## Crystals of space group P-6m2 that contain titanium: volume per atom and density

For 9 crystals of space group P-6m2 that contain titanium, volume per atom and density were computed at the PET-MAD-S 1.6 level using UPET and are summarized in the table. The mean atomic masses listed are formula-based values, not calculation results.

```
crystal      volume per atom (Å³)  density (g/cm³)  mean atomic mass (u)
Ti2P4Te                    24.476             3.37                  49.6
Ti2P4Se                    22.760             3.11                  42.7
Ti2P4S                     21.853             2.73                  36.0
ZrTi                       20.518             5.63                  69.5
TiNb                       18.125             6.45                  70.4
Ti12In2TlSn                17.991             6.50                  70.4
TiTa                       17.961            10.58                 114.4
Ti4AlSnC2                  14.413             5.20                  45.1
Ti2W3N5                     9.927            12.00                  71.7
```

Among the listed crystals, density is highest for Ti2W3N5 (12.00 g/cm³) and lowest for Ti2P4S (2.73 g/cm³). In most cases the mean atomic mass is higher where the density is higher.

Compared with Ti2P4Te, Ti4AlSnC2 has a higher density (5.20 g/cm³ against 3.37 g/cm³), while its mean atomic mass is lower (45.1 u against 49.6 u). Despite heavier atoms, Ti2P4Te falls below Ti4AlSnC2 in density. This follows from the larger volume per atom, 24.476 Å³ against 14.413 Å³, as density is the ratio of mean atomic mass to volume per atom. Along the series Ti2P4S 2.73 g/cm³, Ti2P4Se 3.11 g/cm³, Ti2P4Te 3.37 g/cm³, the density increases at each step down the group. Mean density: 3.07 g/cm³ for the 3 crystals that contain phosphorus, 7.73 g/cm³ for the rest.